Crystals that contain aluminium: mean nearest-neighbour distance, density of states near the Fermi level and band gap

For 11 crystals that contain aluminium, the mean nearest-neighbour distance, density of states near the Fermi level and band gap were calculated with PW91, using Quantum ESPRESSO. The values are given in the table below.

```
crystal,structure,mean nearest-neighbour distance (Å),DOS within 0.2 eV of the Fermi level (states/eV per atom),band gap (eV)
Ti2AlC,P6_3/mmc,2.305,0.346,0.00
Ta3Al5,Pmmm,2.774,0.508,0.00
LiAl,Fd-3m,2.759,0.174,0.00
AlPt,P2_13,2.622,0.183,0.00
NbAl3,I4/mmm,2.722,0.136,0.00
SrAl2Ge2,P-3m1,2.700,0.112,0.00
TiAl3,I4/mmm,2.719,0.447,0.00
TiAl,P4/mmm,2.824,0.905,0.00
VAl3,I4/mmm,2.662,0.205,0.00
SrAl2Si2,P-3m1,2.663,0.130,0.00
Li2AlRh,F-43m,2.600,0.337,0.00
```

Within this table, the density of states near the Fermi level gives no clear indication of the mean nearest-neighbour distance. The largest mean nearest-neighbour distance in the table is found for TiAl (2.824 Å), the smallest for Ti2AlC (2.305 Å).